Calculated defect formation energy and gap between filled and empty levels of point defects in crystals that contain gallium

Below are the defect formation energy and gap between filled and empty levels of 8 point defects in crystals that contain gallium. All values were calculated with r2SCAN in VASP.

| crystal | crystal structure | defect | defect formation energy (eV) | gap between filled and empty levels (eV) |
|---|---|---|---|---|
| Li3Al2GaO6 | C2/m | Ga-on-Al antisite, cell of 48 atoms | 3.31 | 6.08 |
| Al2GaN3 | Cmc2_1 | Al-on-Ga antisite, cell of 48 atoms | −2.04 | 4.02 |
| GaInAsP | Pmm2 | P-on-As antisite, cell of 32 atoms | −0.04 | 0.75 |
| Ga3InSb4 | P-4m2 | Ga-on-In antisite, cell of 32 atoms | −0.03 | 0.13 |
| Sc3GaO6 | R-3 | Ga vacancy, cell of 39 atoms | 10.47 | 0.00 |
| Ga4InCu3O8 | Pmm2 | In-on-Ga antisite (site 1 of 2), cell of 32 atoms | 1.54 | 0.00 |
| AlGa6P4N3 | R3m | N-on-P antisite (site 2 of 4), cell of 56 atoms | −0.08 | 0.00 |
| GaInSbP | Pmm2 | P-on-Sb antisite, cell of 32 atoms | −0.45 | 0.00 |

No clear relation between defect formation energy and gap between filled and empty levels showed up in this table. The mean gap between filled and empty levels was 3.37 eV for the 3 crystals that contain aluminium, against 0.18 eV for the rest.

The defects were neutral, and their energies were for atoms exchanged with the pure elements.